Below are 16 crystals of space group P-62m with their density of states near the Fermi level and volume per atom. The values come from PBEsol calculations in GPAW.

| crystal | DOS within 0.2 eV of the Fermi level (states/eV per atom) | volume per atom (Å³) |
|---|---|---|
| ZrO | 0.05 | 12.509 |
| TaN | 0.10 | 11.240 |
| Ta2NbP3 | 0.17 | 15.540 |
| ScAgSi | 0.21 | 17.154 |
| Ni6Si2C | 0.29 | 9.919 |
| HfGaNi | 0.32 | 15.042 |
| ZrGaNi | 0.40 | 15.284 |
| Zr3Cu4Pb2 | 0.44 | 17.833 |
| Ta2NbC3 | 0.60 | 11.899 |
| ZrRuAs | 0.64 | 16.069 |
| LuRuB | 0.74 | 13.691 |
| ScRuB | 0.77 | 12.530 |
| ScZnGe | 0.79 | 17.014 |
| Zr3Fe4Sb2 | 0.82 | 16.312 |
| NbCoB | 0.87 | 10.696 |
| NiRu2 | 1.15 | 12.459 |

The volume per atom and the density of states near the Fermi level appear unrelated for these crystals.